# Hydrogen interstitials and their gap between filled and empty levels and maximum atomic spin moment

For 10 hydrogen interstitials, the gap between filled and empty levels and maximum atomic spin moment were calculated with HSE06@PBE. The program used was GPAW 26.7.0. The table below shows the results. All structures had first been relaxed with r2SCAN. The properties were then calculated with another method.

```
crystal,crystal structure,defect,gap between filled and empty levels (eV),max. spin moment of an atom (μB)
AlF3,R-3c,"H interstitial, cell of 33 atoms",5.5,0.27
SrF2,fluorite,"H interstitial, cell of 25 atoms",5.2,0.26
CaF2,fluorite,"H interstitial, cell of 25 atoms",5.0,0.26
MgS,wurtzite,"H interstitial, cell of 37 atoms",2.5,0.20
AlN,wurtzite,"H interstitial, cell of 49 atoms",2.2,0.19
BiAsO4,P2_1/c,"H interstitial, cell of 25 atoms",1.9,0.20
Mg2SeS,R3m,"H interstitial, cell of 33 atoms",1.6,0.19
ZnBeSe2,R3m,"H interstitial, cell of 29 atoms",1.5,0.15
KH,rock salt,"H interstitial, cell of 33 atoms",1.2,0.03
CaH2,Pnma,"H interstitial, cell of 25 atoms",1.0,0.05
```

Among these crystals, the gap between filled and empty levels ranges from 1.0 eV for the H interstitial in CaH2 to 5.5 eV for the H interstitial in AlF3. When the crystals are compared by gap between filled and empty levels, those with a larger gap between filled and empty levels mostly also have a larger maximum atomic spin moment. The H interstitial in AlN and the H interstitial in BiAsO4 do not follow this tendency. The H interstitial in AlN has the larger gap between filled and empty levels (2.2 eV against 1.9 eV), but its maximum atomic spin moment is smaller (0.19 μB against 0.20 μB). The 3 crystals that contain fluorine have a mean gap between filled and empty levels of 5.2 eV. The mean for the other crystals is 1.7 eV.